Using the unnamed code, the density and mean nearest-neighbour distance of 9 crystals with the half-Heusler structure that contain antimony were calculated with r2SCAN+rVV10. The results are tabulated below.

```
crystal  density (g/cm³)  mean nearest-neighbour distance (Å)
TiCoSb             7.638                                 2.53
ZnNiSb             8.125                                 2.54
NbFeSb             8.712                                 2.56
MgNiSb             6.256                                 2.60
InNiSb             8.272                                 2.68
LuNiSb             9.914                                 2.68
NiSnSb             8.024                                 2.72
YNiSb              7.134                                 2.73
YPtSb              9.547                                 2.84
```

The largest mean nearest-neighbour distance in the table is found for YPtSb (2.84 Å), the smallest for TiCoSb (2.53 Å). The mean nearest-neighbour distance and the density do not appear to be related in any clear way here.